## Comparison of crystals that contain fluorine by volume per atom and band gap

For 6 crystals that contain fluorine, the volume per atom and band gap given below were calculated with rev-vdW-DF2 in VASP 6.6.1.

```
crystal              volume per atom (Å³)  band gap (eV)
CdSiF6 (P4/mmm)                     17.40           0.00
CuBiNF (R3m)                        14.57           0.00
MoH3F3 (R3m)                         8.36           2.33
Cs2CdCl2F2 (P4/mmm)                 28.07           3.20
PHF2 (P2_12_12_1)                   12.91           3.30
HgF (zinc blende)                   22.17           0.00
```

No crystal in the table exceeds Cs2CdCl2F2 in volume per atom, at 28.07 Å³, and none falls below MoH3F3, at 8.36 Å³. No consistent trend links the band gap to the volume per atom here.